The density and volume per atom below were calculated for 14 crystals of space group Cm with SevenNet-0, using SevenNet. The mean atomic mass column is derived from the formula, not computed.

```
crystal	density (g/cm³)	volume per atom (Å³)	mean atomic mass (u)
AlGaIn2P4	3.963	23.58	56.28
MgGe2SnN4	5.089	14.04	43.04
Mg2Zn3O5	4.362	12.36	32.47
ZnCd2Se2S	5.018	26.49	80.03
Cd5HgTe5S	5.718	34.68	119.39
Cd2Pb3TeSe4	7.504	28.55	128.99
Y2Sc3InN6	5.498	12.88	42.63
AlBSbN	4.412	16.33	43.39
Sc2Nb2AgAu	8.249	19.48	96.76
Zr2HfTiSi8	5.420	16.17	52.79
Al2Ga3P5	3.325	20.88	41.80
ZrTiN2	6.294	11.02	41.78
NaLaZr2O6	5.003	14.61	44.03
Al2Cd3SiO8	5.588	11.62	39.09
```

Crystals with a higher mean atomic mass mostly have a larger volume per atom as well. Not all crystals follow this. NaLaZr2O6 has a higher mean atomic mass than Al2Ga3P5 (44.03 u against 41.80 u) but a smaller volume per atom (14.61 Å³ against 20.88 Å³).